Listed below are the maximum atomic spin moment, density of states near the Fermi level and distance to the site's neighbours of 9 point defects in crystals that contain titanium, as calculated in the unnamed code with PBE.

```
crystal      crystal structure                                                               defect  max. spin moment of an atom (μB)  DOS within 0.4 eV of the Fermi level (states/eV per atom)  mean distance to neighbours (Å)
Ti3Al2Mo3C4               P3m1                                           Fe-doped, cell of 48 atoms                               1.4                                                       0.44                             1.99
TiAlO3                     R-3                                           Sn-doped, cell of 40 atoms                               0.8                                                       0.21                             2.09
HfTi2WO8                  Cmm2                                           Sc-doped, cell of 24 atoms                               0.5                                                       0.33                             2.12
TiTaO4                  I4_1md                                           Mn-doped, cell of 36 atoms                               3.9                                                       0.35                             2.13
ZrTi3N4                   Cmmm                                            V-doped, cell of 32 atoms                               0.7                                                       0.43                             2.15
TiMnP2                   P-3m1                                                             12.5% Se                               2.4                                                       0.72                             2.55
Ti2FeCo                 P4/mmm                                                             12.5% Mn                               0.8                                                       0.67                             2.55
Ti2MnFe                 P4/mmm  Ru-doped, +1.5% biaxial strain in the (001) plane, cell of 32 atoms                               0.8                                                       0.73                             2.63
TiAl2CoPt2                Amm2                                           Nb-doped, cell of 36 atoms                               0.5                                                       0.68                             2.79
```

Crystals with a larger distance to the site's neighbours tend to have a higher density of states near the Fermi level as well, although the relation is not strict. Compared with Fe-doped Ti3Al2Mo3C4, Sc-doped HfTi2WO8 has the larger distance to the site's neighbours (2.12 Å against 1.99 Å) and nevertheless the lower density of states near the Fermi level (0.33 states/eV per atom against 0.44 states/eV per atom), contrary to the tendency. Of the crystals in the table, Nb-doped TiAl2CoPt2 has the largest distance to the site's neighbours (2.79 Å) and Fe-doped Ti3Al2Mo3C4 the smallest (1.99 Å).